VASP was used with PBEsol to calculate the effective electron mass and minimum direct gap of 9 crystals of space group R3. The table gives the results.

```
crystal      electron mass (mₑ)  minimum direct gap (eV)
Mg2HfSiO6                  0.58                    4.996
Sc3AlO6                    2.33                    4.447
La5ScO9                    1.08                    3.874
YAlGa2O6                   0.34                    3.448
Li2TaAsO6                  0.73                    3.305
LaAl2Ga5O12                0.29                    2.693
MgZn2O3                    0.22                    1.425
Cd6TeSeS4                  0.09                    0.701
Ge7C5                      0.33                    0.662
```

In effective electron mass, Sc3AlO6 leads the table with 2.33 mₑ. Cd6TeSeS4 comes last with 0.09 mₑ. Where the effective electron mass is larger, the minimum direct gap is mostly larger too. La5ScO9 and Mg2HfSiO6 break the tendency. With 1.08 mₑ, the effective electron mass of La5ScO9 is larger than the 0.58 mₑ of Mg2HfSiO6. Its minimum direct gap, 3.874 eV, is smaller than the 4.996 eV of Mg2HfSiO6.